6 crystals that contain magnesium listed. Their volume per atom, elastic constant C11 and density were calculated with BLYP+D3(BJ), run in SIESTA 5.4.2.

| crystal | structure | volume per atom (Å³) | C11 (GPa) | density (g/cm³) |
|---|---|---|---|---|
| Mg2Si | antifluorite | 20.3 | 136 | 2.09 |
| Mg3As2 | P-3m1 | 20.2 | 116 | 3.67 |
| Mg3Sb2 | P-3m1 | 25.0 | 85 | 4.21 |
| Mg2ZnCdSe4 | P3m1 | 25.8 | 76 | 4.37 |
| Mg2ZnCdTe4 | P3m1 | 32.2 | 60 | 4.75 |
| Mg3Bi2 | P-3m1 | 26.8 | 71 | 6.07 |

Largest value of elastic constant C11 is for Mg2Si (136 GPa). Smallest is for Mg2ZnCdTe4 (60 GPa). Crystals with a higher density mostly have a lower elastic constant C11. Not without exceptions. One case that does not fit: Mg3Bi2 against Mg2ZnCdTe4. The density of Mg3Bi2 is higher (6.07 g/cm³ against 4.75 g/cm³). Its elastic constant C11 is higher (71 GPa against 60 GPa).